We calculated the band gaps for 11 crystals that contain oxygen with PBE0 in the unnamed code. The results are given in the table. The mean atomic mass needed no calculation of the kind described above, since it followed from the formula alone.

| crystal | mean atomic mass (u) | band gap (eV) |
|---|---|---|
| BeO (wurtzite) | 12.51 | 10.24 |
| SiO2 (P4_12_12) | 20.03 | 8.34 |
| SiO2 (P4_2/nmc) | 20.03 | 7.92 |
| SiO2 (I-42d) | 20.03 | 8.37 |
| SiO2 (P3_221) | 20.03 | 8.58 |
| SiO2 (I4/mmm) | 20.03 | 7.91 |
| KNbO3 (Amm2) | 36.00 | 4.37 |
| Ga2O3 (C2/m) | 37.49 | 4.88 |
| ZrO2 (Pca2_1) | 41.07 | 6.27 |
| HfO2 (fluorite) | 70.16 | 6.16 |
| Gd2O3 (P-3m1) | 72.50 | 5.98 |

- As a rule, though not without exceptions, the crystals with the higher mean atomic mass were those with the smaller band gap.
- For HfO2 compared with KNbO3, the tendency was reversed. The mean atomic mass was 70.16 u against 36.00 u, while the band gap was 6.16 eV against 4.37 eV, so HfO2 had the higher mean atomic mass and still the larger band gap.
- We split the table into the 5 crystals that contain silicon and the others. The mean band gap was 8.22 eV for the first group and 6.32 eV for the second.
- The band gap was largest for BeO and smallest for KNbO3, with values of 10.24 eV and 4.37 eV.